Table of density and volume per atom for crystals of two elements

The table lists the density and volume per atom of 11 crystals of two elements, which we calculate with WC in GPAW.

```json
[
  {"crystal": "BAs (zinc blende)", "density (g/cm³)": 5.2, "volume per atom (Å³)": 13.63},
  {"crystal": "TaS2 (P6_3/mmc)", "density (g/cm³)": 7.2, "volume per atom (Å³)": 18.82},
  {"crystal": "ZnS (wurtzite)", "density (g/cm³)": 4.2, "volume per atom (Å³)": 19.18},
  {"crystal": "SnS2 (CdI2 type)", "density (g/cm³)": 4.3, "volume per atom (Å³)": 23.49},
  {"crystal": "TiTe2 (CdI2 type)", "density (g/cm³)": 6.6, "volume per atom (Å³)": 25.30},
  {"crystal": "SnSe2 (CdI2 type)", "density (g/cm³)": 5.9, "volume per atom (Å³)": 26.17},
  {"crystal": "TiSe2 (CdI2 type)", "density (g/cm³)": 5.5, "volume per atom (Å³)": 20.67},
  {"crystal": "PtSe2 (CdI2 type)", "density (g/cm³)": 9.8, "volume per atom (Å³)": 19.95},
  {"crystal": "CdSe (wurtzite)", "density (g/cm³)": 5.7, "volume per atom (Å³)": 28.07},
  {"crystal": "GaN (wurtzite)", "density (g/cm³)": 5.9, "volume per atom (Å³)": 11.78},
  {"crystal": "GeSe (Pnma)", "density (g/cm³)": 5.7, "volume per atom (Å³)": 22.06}
]
```

For these crystals, the volume per atom tells us little about the density: the two show no clear relation. Dividing the mean atomic mass, in u, by the volume per atom, in Å³, and multiplying by 1.6605 gives the density in g/cm³.

The 5 crystals that contain selenium have a mean volume per atom of 23.38 Å³, the others one of 18.70 Å³. With almost equal volume per atom, 18.82 Å³ for TaS2 and 19.18 Å³ for ZnS, the two crystals still differ clearly in density (7.2 g/cm³ and 4.2 g/cm³). The volume per atom is largest for CdSe, at 28.07 Å³, and smallest for GaN, at 11.78 Å³.